### Calculated minimum direct gap, ionisation energy and electron affinity of films that contain zinc

Below are calculated values of minimum direct gap, ionisation energy and electron affinity for 10 films that contain zinc. The calculations used HSE06@PBE in GPAW. All calculations start from structures that had been relaxed with PBEsol.

```
crystal              crystal structure                    film  minimum direct gap (eV)  ionisation energy (eV)  electron affinity (eV)
ZnSiN2(010)                     Pna2_1                  15.6 Å                      4.3                   7.115                    3.01
Li2ZnGeO4(010)                    C2/m                   7.3 Å                      4.1                   7.223                    3.20
MgZnHgS3(11-20)                   P3m1                   4.0 Å                      3.9                   7.078                    3.23
Zn2GeSn2O8(100)                   C2/m                  15.6 Å                      3.6                   8.637                    5.19
MgZn3O4(010)                        Cm                   8.1 Å                      3.5                   7.334                    3.85
MgZn2CdS4(11-20)                  P3m1                   9.8 Å                      3.4                   6.721                    3.36
MgZnCd2S4(11-20)                  P3m1                  10.0 Å                      3.1                   6.723                    3.60
ZnGeN2(010)                     P2_1/c                  12.7 Å                      2.9                   6.825                    3.91
Zn5Cd3Hg2O10(11-20)                  –  8 Å, Hg at the surface                      2.3                   7.316                    5.02
ZnSnP2(110)                      I-42d                   4.0 Å                      2.2                   5.828                    3.99
```

The electron affinity tends to fall as the minimum direct gap rises. Some crystals do not follow this. Compare Zn2GeSn2O8(100) with MgZnCd2S4(11-20). The minimum direct gap of Zn2GeSn2O8(100) is larger, at 3.6 eV versus 3.1 eV. Its electron affinity, at 5.19 eV versus 3.60 eV, is larger all the same. The minimum direct gap is largest for ZnSiN2(010), with 4.3 eV. It is smallest for ZnSnP2(110), with 2.2 eV.